Fermi velocity, volume per atom and density for a set of crystals that contain lead

Below are the Fermi velocity, volume per atom and density of 8 crystals that contain lead. The values are results of PBE calculations carried out with CP2K 2026.2. The mean atomic mass is not a result of the calculations. It follows directly from the chemical formula.

| crystal | structure | mean Fermi velocity (×10⁵ m/s) | volume per atom (Å³) | density (g/cm³) | mean atomic mass (u) |
|---|---|---|---|---|---|
| LiAg2Pb | Heusler | 10.21 | 20.558 | 8.681 | 107.47 |
| GeSnPbC | R3m | 7.87 | 23.422 | 7.277 | 102.64 |
| SiPb | I-4m2 | 11.67 | 24.732 | 7.899 | 117.64 |
| GeSnPbC | Pmm2 | 6.70 | 24.867 | 6.854 | 102.64 |
| AgPb | CsCl type | 11.16 | 24.928 | 10.494 | 157.53 |
| HgPb | R-3m | 10.15 | 29.058 | 11.652 | 203.89 |
| GePb | zinc blende | 7.80 | 33.706 | 6.893 | 139.91 |
| SnPb3 | R3m | 7.52 | 42.311 | 7.263 | 185.08 |

Of all crystals in the table, SiPb has the highest Fermi velocity, at 11.67 ×10⁵ m/s. GeSnPbC (Pmm2) has the lowest, at 6.70 ×10⁵ m/s. Crystals with a higher density mostly also have a higher Fermi velocity. One exception is HgPb. Its density is higher than that of SiPb (11.652 g/cm³ against 7.899 g/cm³), but its Fermi velocity, 10.15 ×10⁵ m/s, is lower than that of SiPb, 11.67 ×10⁵ m/s.